## Calculated lattice parameter a and Fermi velocity of crystals of space group Pmmm that contain tungsten

Below are 11 crystals of space group Pmmm that contain tungsten. For each, lattice parameter a and Fermi velocity were calculated with PBEsol, using GPAW.

```json
[
  {"crystal": "CoRuWMo", "a (Å)": 3.73, "mean Fermi velocity (×10⁵ m/s)": 5.13},
  {"crystal": "CoNiIrW", "a (Å)": 3.64, "mean Fermi velocity (×10⁵ m/s)": 2.53},
  {"crystal": "CoNiPtW", "a (Å)": 3.53, "mean Fermi velocity (×10⁵ m/s)": 2.21},
  {"crystal": "ZrWSi2", "a (Å)": 3.47, "mean Fermi velocity (×10⁵ m/s)": 5.43},
  {"crystal": "VWSi2", "a (Å)": 3.19, "mean Fermi velocity (×10⁵ m/s)": 5.11},
  {"crystal": "TaW2Mo", "a (Å)": 3.18, "mean Fermi velocity (×10⁵ m/s)": 7.60},
  {"crystal": "HfRu2W", "a (Å)": 3.02, "mean Fermi velocity (×10⁵ m/s)": 3.79},
  {"crystal": "HfNi2W", "a (Å)": 2.75, "mean Fermi velocity (×10⁵ m/s)": 3.62},
  {"crystal": "TiAl2W", "a (Å)": 2.72, "mean Fermi velocity (×10⁵ m/s)": 4.19},
  {"crystal": "Ru3W", "a (Å)": 2.71, "mean Fermi velocity (×10⁵ m/s)": 4.17},
  {"crystal": "CoNiW2", "a (Å)": 2.64, "mean Fermi velocity (×10⁵ m/s)": 3.89}
]
```

Here the Fermi velocity says little about the lattice parameter a. No clear trend is seen. The crystals that contain cobalt number 4. Their lattice parameter a is 3.38 Å on average, against 3.01 Å for the others. The lattice parameter a is largest for CoRuWMo (3.73 Å) and smallest for CoNiW2 (2.64 Å).